### Overview of change in volume per atom, distance to the site's neighbours and density of states near the Fermi level in point defects in crystals that contain titanium

For 12 point defects in crystals that contain titanium, the table gives the change in volume per atom, distance to the site's neighbours and density of states near the Fermi level calculated with PBEsol in VASP.

| crystal | crystal structure | defect | change in volume (%) | mean distance to neighbours (Å) | DOS within 0.4 eV of the Fermi level (states/eV per atom) |
|---|---|---|---|---|---|
| TiNbPb2O6 | P4/mmm | 8.33% N | 0.598 | 1.96 | 0.158 |
| HfTiB4 | P6/mmm | V-doped, cell of 24 atoms | −1.042 | 2.35 | 0.176 |
| Ti2TaAlC2 | P6_3mc | 16.7% Nb | 0.044 | 2.14 | 0.324 |
| ZrTiH4 | C2/m | Hf-doped, cell of 24 atoms | −0.762 | 2.00 | 0.331 |
| HfTi2N3 | P-3m1 | Na-doped, cell of 24 atoms | −0.555 | 2.26 | 0.340 |
| TiFe | CsCl type | Ru-doped, cell of 32 atoms | 1.013 | 2.56 | 0.402 |
| ZrTiN2 | P4/mmm | 25% Hf | −0.587 | 2.18 | 0.419 |
| Ti4AlSi3 | Pm | 16.7% Ga | 1.288 | 2.61 | 0.560 |
| Ti3TaSi4 | Pmmm | As-doped, cell of 32 atoms | 1.271 | 2.82 | 0.593 |
| TiBeNi2 | P4/mmm | 25% W | 0.021 | 2.61 | 0.614 |
| TiAl | Pmmm | Cd-doped, cell of 24 atoms | 1.151 | 2.90 | 0.970 |
| TiTa2Co9 | P4/mmm | 5.56% Ni | 0.106 | 2.50 | 1.126 |

As a rule, a higher density of states near the Fermi level goes with a larger distance to the site's neighbours in this table, though not in every case. Against the tendency, TiTa2Co9 with 5.56% Ni has a higher density of states near the Fermi level than As-doped Ti3TaSi4 (1.126 states/eV per atom against 0.593 states/eV per atom) and still a distance to the site's neighbours that is smaller, 2.50 Å against 2.82 Å. A further exception is Hf-doped ZrTiH4: its density of states near the Fermi level of 0.331 states/eV per atom is higher than the 0.176 states/eV per atom of V-doped HfTiB4, yet its distance to the site's neighbours, 2.00 Å, is smaller than that of V-doped HfTiB4 (2.35 Å). Density of states near the Fermi level ranges from 0.158 states/eV per atom for TiNbPb2O6 with 8.33% N to 1.126 states/eV per atom for TiTa2Co9 with 5.56% Ni.